## Crystals that contain nickel and their calculated density and volume per atom

The density and volume per atom of the 12 crystals that contain nickel in the following table are calculated values, obtained with MACE-MPA-0 as implemented in MACE 0.3.16. The mean atomic mass is fixed by the formula of each crystal and is therefore not a calculated quantity.

| crystal | structure | mean atomic mass (u) | density (g/cm³) | volume per atom (Å³) |
|---|---|---|---|---|
| CoNi3Si3Ge | Imm2 | 49.0 | 6.84 | 11.889 |
| La2TiNiO6 | Fm-3m | 48.0 | 6.54 | 12.201 |
| InFeNiO4 | R3m | 41.9 | 5.65 | 12.324 |
| Fe3Ni2Pt | C2/m | 80.0 | 10.77 | 12.340 |
| FeNi2Ru | Heusler | 68.6 | 9.21 | 12.360 |
| Ni2SiAs | Pmn2_1 | 55.1 | 6.95 | 13.157 |
| TiAlNiCu | P4mm | 49.3 | 6.12 | 13.359 |
| MnInNi2 | Heusler | 71.8 | 8.50 | 14.027 |
| NiPd2IrGe2 | P-6m2 | 101.5 | 11.77 | 14.325 |
| ZrAlInNi2 | Cmmm | 70.1 | 7.17 | 16.229 |
| ZrNiF6 | Fm-3m | 33.0 | 3.31 | 16.565 |
| NiCu2SnS4 | I-42m | 54.1 | 4.68 | 19.199 |

At one end of the range stands NiPd2IrGe2, whose density of 11.77 g/cm³ is the highest in the table, and at the other end ZrNiF6, with 3.31 g/cm³. The mean atomic mass and the density tend to rise together: where the mean atomic mass is higher, the density is mostly higher too. The tendency does not hold for every pair. NiCu2SnS4 has the higher mean atomic mass (54.1 u against 48.0 u for La2TiNiO6), yet its density of 4.68 g/cm³ is lower than that of La2TiNiO6, at 6.54 g/cm³. Because density is mean atomic mass divided by volume per atom, the heavier atoms of NiCu2SnS4 are more than offset by its larger volume per atom, 19.199 Å³ against 12.201 Å³ for La2TiNiO6, making NiCu2SnS4 the less dense of the two.